Table of crystals of space group C222: mean nearest-neighbour distance and density

Below, the mean nearest-neighbour distance and density of 18 crystals of space group C222 are shown. These values were obtained from LDA calculations in VASP 6.6.1.

```
crystal       mean nearest-neighbour distance (Å)  density (g/cm³)
NiAuSn8                                    2.6896            8.732
Ta2NbGe6                                   2.6373           10.571
HfTi3O8                                    1.9229            5.328
NbMo2Si6                                   2.5309            6.217
ZrHfTi2O8                                  1.9639            5.505
WMo2Si6                                    2.5438            7.647
Si2GeO6                                    1.6214            2.879
NbW2Si6                                    2.5351            8.604
ZrHfSi2O8                                  1.8187            5.660
TiSn3O8                                    1.9862            5.691
CdHg2S3                                    2.5099            6.868
Nb3VO8                                     1.9489            5.763
TiNb2Si6                                   2.5488            5.270
AuPdSn8                                    2.7732            8.822
HfSi2O6                                    1.6477            3.661
Ta4Al11Ru                                  2.6776            7.662
NbV3O8                                     1.9034            4.712
Lu2FeNi3B4C2                               1.8215            8.971
```

At the top of the range in density stands Ta2NbGe6, with 10.571 g/cm³. At the bottom stands Si2GeO6, with 2.879 g/cm³. Crystals with a larger mean nearest-neighbour distance mostly have a higher density as well. This is a tendency, not a strict rule. One exception is TiNb2Si6 compared with Lu2FeNi3B4C2: TiNb2Si6 has the larger mean nearest-neighbour distance of the two (2.5488 Å against 1.8215 Å), yet its density is lower (5.270 g/cm³ against 8.971 g/cm³). NbW2Si6 and TiNb2Si6 have nearly the same mean nearest-neighbour distance: 2.5351 Å and 2.5488 Å. Their density differs clearly, 8.604 g/cm³ against 5.270 g/cm³.

It is known that LDA usually gives slightly smaller volumes than measured. The densities are thus slightly too high.